Crystals of space group P4/mmm that contain sulfur: volume per atom and density of states near the Fermi level

This table collects 12 crystals of space group P4/mmm that contain sulfur together with their volume per atom and density of states near the Fermi level. The values come from calculations with PBEsol, run in VASP. One column is different from the rest: the mean atomic mass follows from the formula and is not a calculated result.

| crystal | volume per atom (Å³) | mean atomic mass (u) | DOS within 0.2 eV of the Fermi level (states/eV per atom) |
|---|---|---|---|
| Ti2GeSnS6 | 20.3 | 47.94 | 0.3 |
| Zn4Bi2S | 23.9 | 101.65 | 0.4 |
| SrMoSO2 | 15.3 | 49.53 | 0.5 |
| TiCdSO2 | 14.4 | 44.87 | 0.1 |
| ScP2S4I | 23.9 | 45.26 | 0.3 |
| TaNbS2F4 | 19.2 | 51.75 | 0.4 |
| Cd2Pb2TeSe2S | 26.1 | 119.60 | 0.2 |
| BaTi2PbS6 | 21.2 | 63.26 | 0.3 |
| K2ZrWS6 | 22.9 | 54.56 | 0.4 |
| RbLaTi2S6 | 21.0 | 51.25 | 0.2 |
| Hg4Te2SeS | 24.6 | 146.07 | 0.5 |
| Mg3Ag2P2S | 17.6 | 47.83 | 0.4 |

As a general tendency, the volume per atom is larger where the mean atomic mass is higher. The trend is not followed by TaNbS2F4 and ScP2S4I. The mean atomic mass of TaNbS2F4 is higher (51.75 u, against 45.26 u for ScP2S4I), while the volume per atom of TaNbS2F4, at 19.2 Å³, is smaller than the 23.9 Å³ of ScP2S4I. TiCdSO2 and ScP2S4I have nearly the same mean atomic mass (44.87 u and 45.26 u), but clearly different values of the volume per atom: 14.4 Å³ and 23.9 Å³.